## Distance to the site's neighbours and change in volume per atom of selenium-doped crystals

I ran PET-OMat-S calculations in UPET for 10 selenium-doped crystals. The table gives their distance to the site's neighbours and change in volume per atom.

| crystal | crystal structure | defect | mean distance to neighbours (Å) | change in volume (%) |
|---|---|---|---|---|
| In3SbP2 | P3m1 | Se-doped, cell of 24 atoms | 2.777 | −1.0 |
| AgP2 | P2_1/c | Se-doped, cell of 24 atoms | 2.681 | 2.3 |
| Al2GaSb2As | P3m1 | Se-doped, cell of 24 atoms | 2.634 | −1.0 |
| YSc2In2N5 | Cm | Se-doped, cell of 30 atoms | 2.604 | 5.3 |
| Ga3SbAs2 | P3m1 | Se-doped, cell of 36 atoms | 2.602 | −0.6 |
| Ga2AsP | P3m1 | Se-doped, cell of 36 atoms | 2.591 | 1.2 |
| YSc2InN4 | I-4m2 | Se-doped, cell of 32 atoms | 2.560 | 4.7 |
| Zr4CN3 | Pmmm | Se-doped, cell of 32 atoms | 2.552 | 3.9 |
| Hf2TiCN2 | P3m1 | Se-doped, cell of 24 atoms | 2.483 | 5.2 |
| CuI | zinc blende | Se-doped, cell of 32 atoms | 2.338 | −1.6 |

- The change in volume per atom ranges from −1.6 % for Se-doped CuI to 5.3 % for Se-doped YSc2In2N5.
- Knowing the change in volume per atom of a crystal here tells you little about its distance to the site's neighbours.
- The mean change in volume per atom is 4.8 % for the 4 crystals that contain nitrogen. It is −0.1 % for all others.